Crystals that contain vanadium: net spin moment per atom and band gap on the k-point mesh

The net spin moment per atom and band gap on the k-point mesh given here for 15 crystals that contain vanadium were calculated, with PBE+U as the method and VASP as the code. Zero stands for any gap under 0.1 eV. Keep in mind that the mean atomic mass comes from the formula alone, not from the calculations.

| crystal | structure | net moment per atom (μB) | gap on the k-point mesh (eV) | mean atomic mass (u) |
|---|---|---|---|---|
| CsVO2F2 | Pnma | 0.000 | 3.56 | 42 |
| Cs2CaV4O12 | P4/mmm | 0.000 | 2.65 | 37 |
| CaV2P4O14 | P-1 | 0.190 | 2.09 | 23 |
| LiVCo2O6 | C2/m | 0.000 | 1.58 | 27 |
| VCdAg2F7 | Imma | 0.182 | 1.29 | 47 |
| VBiO3 | Pnma | 0.400 | 1.08 | 62 |
| V2MnIn3O9 | Ama2 | 0.000 | 1.07 | 43 |
| BaV4O8 | C2/m | 0.154 | 0.94 | 36 |
| Li2La2V3O10 | I4/mmm | 0.176 | 0.90 | 36 |
| Li2V3FeO10 | Pm | 0.313 | 0.81 | 24 |
| CaMgV2O6 | Cmcm | 0.000 | 0.71 | 26 |
| RbV2NiO7 | P2/c | 0.091 | 0.35 | 33 |
| V3In3Ni2O14 | P31m | 0.000 | 0.32 | 38 |
| VFeRuO6 | P4_2nm | 0.350 | 0.00 | 34 |
| Sr3Ti4V2O15 | P1 | 0.083 | 0.00 | 33 |

For these crystals, knowing the net spin moment per atom tells you little about the band gap on the k-point mesh.